## Mean nearest-neighbour distance and Young's modulus across crystals that contain magnesium

Below are mean nearest-neighbour distance and Young's modulus of 8 crystals that contain magnesium. None of the values is measured. They were computed in UPET 0.3.1 with PET-OMat-S.

\begin{tabular}{lrrr}
\hline
crystal & structure & mean nearest-neighbour distance (Å) & Young's modulus (GPa) \\
\hline
Ba2Mg4PbSb3 & P-4m2 & 3.09 & 31.52 \\
GdMgFe4 & F-43m & 2.65 & 111.77 \\
MgCdSeS & Pmm2 & 2.54 & 44.79 \\
YMg & P-6m2 & 3.33 & 40.41 \\
Mg5HgTe5S & Cm & 2.71 & 34.39 \\
Mg3CdSi2Ge2N8 & P1 & 1.88 & 229.98 \\
MgZnSe2 & Pmc2\_1 & 2.51 & 53.15 \\
CaMgAsBr & Pmm2 & 2.71 & 17.97 \\
\hline
\end{tabular}

The Young's modulus and the mean nearest-neighbour distance tend to move in opposite directions. Crystals with a higher Young's modulus mostly have a smaller mean nearest-neighbour distance. Not every pair fits. For YMg, the Young's modulus is 40.41 GPa, higher than the 17.97 GPa of CaMgAsBr. Its mean nearest-neighbour distance of 3.33 Å is larger than the 2.71 Å of CaMgAsBr. For Young's modulus, Mg3CdSi2Ge2N8 leads with 229.98 GPa. CaMgAsBr comes last with 17.97 GPa.